# Computed band gap, surface energy, mean nearest-neighbour distance and density of states near the Fermi level of films that contain tellurium

Below you find the band gap, surface energy, mean nearest-neighbour distance and density of states near the Fermi level for 9 films that contain tellurium. The numbers are calculated values. We used PBEsol in VASP 6.6.1.

```
crystal	crystal structure	film	band gap (eV)	surface energy (J/m²)	mean nearest-neighbour distance (Å)	DOS within 0.2 eV of the Fermi level (states/eV per atom)
ZrWTe8(100)	P422	6.5 Å	0.000	0.22	2.824	0.743
Au2SnTe3(100)	Imm2	9.1 Å	0.000	0.27	2.671	0.566
PtTe(11-20)	R-3m	6.0 Å	0.000	1.12	2.577	0.691
GaIn2Te3(100)	C2/m	6.4 Å	0.000	0.43	2.903	0.483
RbSmTe2(11-20)	R-3m	4.6 Å	0.000	0.39	3.158	2.109
CrGeTe2(001)	Pnnm	8.1 Å	0.000	0.50	2.719	0.278
MnPdTe2(11-20)	P-3m1	4.1 Å	0.000	0.38	2.628	0.645
LuTe(11-20)	NiAs type	10.0 Å	0.000	0.88	2.914	0.639
AuSbTe2(11-20)	R3m	6.2 Å	0.000	0.42	2.772	0.470
```

There is no clear link between the mean nearest-neighbour distance and the density of states near the Fermi level here. The largest mean nearest-neighbour distance belongs to RbSmTe2(11-20) (3.158 Å). The smallest mean nearest-neighbour distance belongs to PtTe(11-20) (2.577 Å).